## Table of crystals that contain cadmium with Fermi velocities

Here are 7 crystals that contain cadmium with their Fermi velocities. These values come from LDA calculations run in GPAW. The crystal structures were relaxed beforehand with rev-vdW-DF2, not with the method used for these values. The mean atomic mass column needs no calculation at all, since the formula fixes it.

<table>
<tr><th>crystal</th><th>mean Fermi velocity (×10⁵ m/s)</th><th>mean atomic mass (u)</th></tr>
<tr><td>CdFeO2 (P4/mmm)</td><td>3.33</td><td>50</td></tr>
<tr><td>CdCuO2 (P4/mmm)</td><td>5.99</td><td>52</td></tr>
<tr><td>CdTe2C (R3m)</td><td>4.70</td><td>95</td></tr>
<tr><td>CdSnTeSe (R3m)</td><td>5.14</td><td>109</td></tr>
<tr><td>CdSnTe2 (P4mm)</td><td>4.64</td><td>122</td></tr>
<tr><td>CdSnBiSb (Pmm2)</td><td>6.93</td><td>140</td></tr>
<tr><td>CdPbTe2 (Cm)</td><td>3.61</td><td>144</td></tr>
</table>

Of all the entries, CdFeO2 has the lowest Fermi velocity (3.33 ×10⁵ m/s), while CdSnBiSb has the highest (6.93 ×10⁵ m/s). There is no clear trend linking Fermi velocity and mean atomic mass among the entries here.